# Elastic constant C13 and estimated Vickers hardness for a set of crystals of space group R3m

Listed here are 8 crystals of space group R3m together with their elastic constant C13 and estimated Vickers hardness, each obtained from a PET-OMat-S calculation in UPET 0.3.1.

```
crystal     C13 (GPa)  estimated Vickers hardness (GPa)
Si9Ge            36.5                                 9
AlBSb2           35.9                                 6
Al5Sb2As2P       32.6                                 5
Al3Ga2As4P       31.5                                 6
In4BSb5          26.3                                 3
In7As6P          26.2                                 4
In4Sb2AsP        23.4                                 3
Ga5Sb4As         21.0                                 4
```

- Taken as a whole, the table shows a tendency for the estimated Vickers hardness to be higher in crystals whose elastic constant C13 is higher.
- In4BSb5 goes against this trend. Its elastic constant C13 is higher than that of Ga5Sb4As, 26.3 GPa against 21.0 GPa. Yet its estimated Vickers hardness is lower, 3 GPa against 4 GPa.
- Si9Ge and AlBSb2 have nearly the same elastic constant C13, 36.5 GPa and 35.9 GPa, but clearly different estimated Vickers hardnesses, 9 GPa and 6 GPa.
- The elastic constant C13 ranges from 21.0 GPa for Ga5Sb4As to 36.5 GPa for Si9Ge.